### Calculated mean nearest-neighbour distance, work function and surface energy for a set of films with (110) faces that contain tin

The table below collects the mean nearest-neighbour distance, work function and surface energy of 7 films with (110) faces that contain tin, all of which were calculated at the PBE level with VASP 6.6.1.

\begin{tabular}{lrrrrr}
\hline
crystal & crystal structure & film & mean nearest-neighbour distance (Å) & work function (eV) & surface energy (J/m²) \\
\hline
InAuSn(110) & I4mm & 4.7 Å & 2.9526 & 4.23 & 0.375 \\
SnS(110) & rock salt & 6.1 Å & 2.8186 & 3.98 & 0.486 \\
TiCo2Sn(110) & Heusler & 8.6 Å & 2.4825 & 4.24 & 1.617 \\
HfNiSn(110) & half-Heusler & 10.8 Å & 2.5894 & 4.24 & 1.891 \\
InNi2Sn(110) & Heusler & 4.5 Å & 2.6842 & 4.46 & 0.644 \\
Ni2AuSn(110) & Heusler & 4.4 Å & 2.6209 & 4.58 & 0.983 \\
ZnCuSn(110) & Fmmm & 6.8 Å & 2.5843 & 3.91 & 0.609 \\
\hline
\end{tabular}

The highest surface energy in the set belongs to HfNiSn(110) (1.891 J/m²), and the lowest to InAuSn(110) (0.375 J/m²). The data suggest that the surface energy is generally lower in crystals whose mean nearest-neighbour distance is larger. One departure from the trend concerns Ni2AuSn(110) and ZnCuSn(110). Although the mean nearest-neighbour distance of Ni2AuSn(110) is larger, at 2.6209 Å compared with 2.5843 Å, its surface energy is higher, 0.983 J/m² against 0.609 J/m².